### Crystals that contain zirconium: transverse speed of sound and shear modulus

For 13 crystals that contain zirconium, the transverse speed of sound and shear modulus were computed at the PBEsol level in the unnamed plane-wave code and are listed here.

| crystal | structure | transverse speed of sound (km/s) | shear modulus (GPa) |
|---|---|---|---|
| Cs2ZrBr6 | Fm-3m | 1.18 | 6 |
| ZrTiPb2O6 | Cm | 2.00 | 32 |
| ZrZn2 | cubic Laves | 2.78 | 59 |
| Zr3Te2Se | Cmcm | 2.96 | 67 |
| Zr2RuN | P6_3/mmc | 3.19 | 85 |
| ZrTi3Co4Sb4 | P-43m | 3.24 | 82 |
| Ba2ZrTaO6 | Fm-3m | 3.50 | 93 |
| ZrGeO4 | P4/nbm | 3.52 | 76 |
| ZrTaNb2N4 | P4mm | 3.68 | 134 |
| Zr2WSi2 | P4/mbm | 3.80 | 121 |
| ZrAlC2 | R-3m | 4.03 | 85 |
| Ca3ZrHf2N6 | C2/m | 4.41 | 137 |
| ZrGe2O6 | P-31m | 4.49 | 118 |

Of the crystals in the table, ZrGe2O6 had the highest transverse speed of sound (4.49 km/s) and Cs2ZrBr6 the lowest transverse speed of sound (1.18 km/s). As a tendency, a higher shear modulus went with a higher transverse speed of sound in this table. The trend did not hold for Zr2RuN and ZrGeO4: Zr2RuN had the higher shear modulus (85 GPa, against 76 GPa for ZrGeO4), but its transverse speed of sound, 3.19 km/s, was lower than that of ZrGeO4, 3.52 km/s. These calculations said nothing about whether each crystal can be made. Some are known only on paper.